## Crystals of space group C222: calculated lattice parameter c, mean nearest-neighbour distance and density of states near the Fermi level

Listed below are the calculated lattice parameter c, mean nearest-neighbour distance and density of states near the Fermi level of 11 crystals of space group C222. All values come from r2SCAN+SOC calculations carried out in the unnamed plane-wave code.

| crystal | c (Å) | mean nearest-neighbour distance (Å) | DOS within 0.2 eV of the Fermi level (states/eV per atom) |
|---|---|---|---|
| TiTa2Si6 | 6.56 | 2.557 | 0.2 |
| Zr2TaGe6 | 6.96 | 2.715 | 0.3 |
| TaV2Ge6 | 6.62 | 2.591 | 0.5 |
| Ti2TaGe6 | 6.78 | 2.658 | 0.3 |
| TiV2Si6 | 6.39 | 2.490 | 0.3 |
| Ti2VGe6 | 6.71 | 2.624 | 0.4 |
| TiMo2Si6 | 6.46 | 2.513 | 0.3 |
| TiNb2Si6 | 6.58 | 2.564 | 0.2 |
| TaNb2Ge6 | 6.76 | 2.663 | 0.4 |
| Ti2NbGe6 | 6.79 | 2.662 | 0.3 |
| TaW2Ge6 | 6.71 | 2.633 | 0.3 |

As a general tendency, the mean nearest-neighbour distance is larger where the lattice parameter c is larger. An exception is found in Ti2TaGe6 and TaNb2Ge6: although the lattice parameter c of Ti2TaGe6 is larger (6.78 Å against 6.76 Å), its mean nearest-neighbour distance is smaller than that of TaNb2Ge6 (2.658 Å against 2.663 Å).